### Calculated mean nearest-neighbour distance and density of states near the Fermi level of crystals that contain zirconium

This table gives mean nearest-neighbour distance and density of states near the Fermi level for 12 crystals that contain zirconium, all values calculated with r2SCAN in VASP 6.6.1.

```
crystal     structure  mean nearest-neighbour distance (Å)  DOS within 0.2 eV of the Fermi level (states/eV per atom)
ZrB2           P6/mmm                               2.0689                                                       0.10
ZrTi4N5          I4/m                               2.0986                                                       0.42
ZrVC2            R-3m                               2.1816                                                       0.44
ZrTaNb2N4        Pmm2                               2.2086                                                       0.35
ZrNi3Si3Ge         Pm                               2.3441                                                       0.36
ZrPtAs2Cl2       P2/m                               2.4877                                                       0.28
ZrHfV2Si4        Pmm2                               2.5310                                                       0.43
ZrHfSi3            Cc                               2.5739                                                       0.44
ZrNbSiGe         Pmm2                               2.6640                                                       0.46
ZrTi3Ge2         I4mm                               2.6991                                                       0.96
Zr6FeTe2        P-62m                               2.8084                                                       0.79
Zr2Al          I4/mcm                               2.8523                                                       1.00
```

Density of states near the Fermi level and mean nearest-neighbour distance tend to rise together, a higher density of states near the Fermi level mostly going with a larger mean nearest-neighbour distance. ZrTi4N5 departs from this: its density of states near the Fermi level is higher than that of ZrPtAs2Cl2 (0.42 states/eV per atom against 0.28 states/eV per atom), yet its mean nearest-neighbour distance is smaller (2.0986 Å against 2.4877 Å). The tendency likewise fails for ZrVC2 and ZrNi3Si3Ge, since ZrVC2 combines the higher density of states near the Fermi level, 0.44 states/eV per atom against 0.36 states/eV per atom, with a smaller mean nearest-neighbour distance, 2.1816 Å against 2.3441 Å.